Crystals that contain copper, calculated densities of states near the Fermi level

Below are densities of states near the Fermi level of 9 crystals that contain copper. We calculated them with FLEUR MaX-R8.1 at the PBE level. The column for mean atomic mass comes from the formula alone.

| crystal | structure | DOS within 0.2 eV of the Fermi level (states/eV per atom) | mean atomic mass (u) |
|---|---|---|---|
| In4CuAu | I422 | 0.40 | 120 |
| Cu2Pt | CdI2 type | 0.36 | 107 |
| In4Cu | Ccce | 0.39 | 105 |
| AlCu3Ag | R3m | 0.31 | 65 |
| NiCu7 | Cmmm | 0.38 | 63 |
| Al4CuIr | I422 | 0.38 | 61 |
| Co3Ni3Cu2 | P4mm | 1.20 | 60 |
| LaAl3Cu | I4mm | 0.29 | 57 |
| Al4CuRu | I422 | 0.51 | 45 |

The density of states near the Fermi level does not follow the mean atomic mass in any obvious way. Co3Ni3Cu2 has the highest density of states near the Fermi level here (1.20 states/eV per atom). LaAl3Cu has the lowest (0.29 states/eV per atom).